## Crystals of three elements, band gaps

Calculated band gaps for 11 crystals of three elements (AM05, ABINIT). Structures were relaxed beforehand with PBE. The column of mean atomic mass was worked out from the formulae, not calculated.

```
crystal  structure  mean atomic mass (u)  band gap (eV)
SiGe2Sn       P3m1                 73.01           0.00
Pb6Se5S       C2/m                139.18           0.42
ScAlN2        P3m1                 24.99           3.10
TiTaSi4       F222                 56.86           0.00
GaIn2P3       P3m1                 65.38           0.40
MgZn3S4       Pmm2                 43.59           2.23
MgRh2O4     spinel                 42.02           1.00
LaNbO4       P-4m2                 49.30           1.33
Si3SnO8       Cmmm                 27.58           3.05
Mg2TeS        P3m1                 52.07           1.51
Ti2SN2      Cmc2_1                 31.16           1.29
```

There is a general tendency here for a higher mean atomic mass to go with a smaller band gap. Mg2TeS goes against this: its mean atomic mass is higher than that of MgRh2O4 (52.07 u against 42.02 u), yet its band gap of 1.51 eV is larger than the 1.00 eV of MgRh2O4.